## Crystals of two elements: density of states near the Fermi level and density

This page collects calculated density of states near the Fermi level and density for 8 crystals of two elements. The calculations used r2SCAN+D3(BJ)-ATM in the unnamed code.

| crystal | DOS within 0.2 eV of the Fermi level (states/eV per atom) | density (g/cm³) |
|---|---|---|
| AgPd (R-3m) | 0.44 | 11.276 |
| CuPd (R-3m) | 0.44 | 10.641 |
| TiS2 (I4_1/amd) | 0.12 | 3.164 |
| TiSe2 (I4_1/amd) | 0.26 | 5.104 |
| AuPd (R-3m) | 0.60 | 15.686 |
| MoP (WC type) | 0.37 | 7.380 |
| PdPt (R-3m) | 1.79 | 16.744 |
| TiSi (Pnma) | 0.27 | 4.330 |

The density ranges from 3.164 g/cm³ for TiS2 to 16.744 g/cm³ for PdPt. A higher density of states near the Fermi level mostly goes with a higher density here. Compare TiSi (density of states near the Fermi level 0.27 states/eV per atom, density 4.330 g/cm³) with TiSe2 (density of states near the Fermi level 0.26 states/eV per atom, density 5.104 g/cm³). Here the crystal with the higher density of states near the Fermi level has the lower density.